Listed are 18 crystals that contain nickel with their Drude plasma energy and Debye temperature, all calculated with PBE as implemented in VASP.

| crystal | structure | Drude plasma energy (eV) | elastic Debye temperature (K) |
|---|---|---|---|
| AlNiWMo | F-43m | 4.2 | 291.73 |
| NiCuSn | I4/mmm | 5.9 | 299.30 |
| ScInNi2 | Heusler | 5.2 | 354.71 |
| NiIrW2 | Pmmm | 5.4 | 373.95 |
| Al3Ni2Rh | P-3m1 | 6.1 | 397.74 |
| AlNiCu | P3m1 | 5.8 | 403.45 |
| TaNi2Ru | P4/mmm | 4.1 | 419.02 |
| ZnNi3C | Pm-3m | 3.5 | 420.63 |
| NiMo | P4/mmm | 6.7 | 430.54 |
| LiNi3C | Pm-3m | 3.1 | 439.66 |
| Ni3Rh | Cu3Au type | 6.1 | 445.17 |
| FeCoNi2 | Pmm2 | 5.6 | 453.99 |
| MgNi3C | Pm-3m | 3.3 | 454.67 |
| Ni3Ge | Cu3Au type | 1.7 | 455.78 |
| NiRh3 | Cu3Au type | 7.3 | 463.11 |
| NiRu2 | CdI2 type | 7.2 | 485.83 |
| ZrNiRuSi2 | I-4m2 | 4.5 | 493.57 |
| TiNi3 | Cu3Au type | 2.5 | 500.98 |

The Debye temperatures span 291.73 K (AlNiWMo) to 500.98 K (TiNi3). Sorting by Debye temperature does not bring the Drude plasma energies into any clear order. The 3 crystals that contain aluminium have a mean Debye temperature of 364.31 K, the others one of 432.73 K.